Using rev-vdW-DF2 as implemented in Quantum ESPRESSO, we computed the effective electron mass and band gap of 10 crystals of space group P2_1/c. The table below summarizes these values.

```
crystal	electron mass (mₑ)	band gap (eV)
AuBr3	0.98	0.58
Ge2SeS	0.26	0.87
AuCl3	1.77	1.02
GeSeS	0.55	1.20
As2S3	0.89	1.58
Sn5O6	0.68	1.76
P2S3	1.21	2.00
SnBr4	0.62	2.21
GeBr4	0.80	2.64
SiS2	0.56	2.85
```

Across these crystals, knowing the effective electron mass says little about the band gap. For the 3 crystals that contain germanium, the mean effective electron mass comes to 0.54 mₑ, against 0.96 mₑ for all others.